## Calculation record: outward shift of the neighbours and maximum shift of a host atom of oxygen vacancies

This table contains 14 oxygen vacancies. For each, the outward shift of the neighbours and maximum shift of a host atom were calculated with MACE-MPA-0 in MACE 0.3.16.

| crystal | crystal structure | defect | mean outward shift of neighbours (Å) | max. shift of a host atom (Å) |
|---|---|---|---|---|
| Ba3HfSn2O9 | P4/mmm | O vacancy (site 4 of 4), cell of 29 atoms | 0.049 | 0.06 |
| Ca3SnO | Pm-3m | O vacancy, cell of 34 atoms | 0.077 | 0.08 |
| ZrNbO4 | P-4m2 | O vacancy (10-fold site), cell of 23 atoms | -0.039 | 0.11 |
| HfSnO4 | Cmmm | O vacancy (next to 1 Hf and 2 Sn), cell of 23 atoms | 0.014 | 0.18 |
| LaNbO4 | I4_1/a | O vacancy, cell of 23 atoms | 0.020 | 0.19 |
| BaTiO3 | P6_3/mmc | O vacancy (site 2 of 2), cell of 29 atoms | 0.165 | 0.21 |
| K3Ta2NbB2O12 | Amm2 | O vacancy (site 4 of 7), cell of 39 atoms | 0.049 | 0.23 |
| ScGaCu2O4 | P-3m1 | O vacancy (next to 1 Cu), cell of 31 atoms | -0.240 | 0.24 |
| TiO2 | Pbcn | O vacancy, cell of 23 atoms | 0.180 | 0.28 |
| InGaZnO4 | R3m | O vacancy (next to 1 Ga), +0.8% biaxial strain in the (0001) plane, cell of 27 atoms | 0.315 | 0.31 |
| Cu5Ag3O4 | Cm | O vacancy (next to 4 Cu), cell of 23 atoms | -0.326 | 0.35 |
| SiGeSn2O8 | Cmm2 | O vacancy (site 3 of 4), cell of 23 atoms | 0.004 | 0.36 |
| SiO2 | Ima2 | O vacancy (site 3 of 3), cell of 35 atoms | -0.356 | 0.37 |
| KLiTi4O8 | F-43m | O vacancy (3-fold site), cell of 27 atoms | 0.273 | 0.67 |

The outward shift of the neighbours ranges from -0.356 Å for the O vacancy in SiO2 to 0.315 Å for the O vacancy in InGaZnO4. No consistent trend connects the maximum shift of a host atom with the outward shift of the neighbours here. For the 3 crystals that contain titanium, the mean outward shift of the neighbours is 0.206 Å. The remaining entries average -0.039 Å.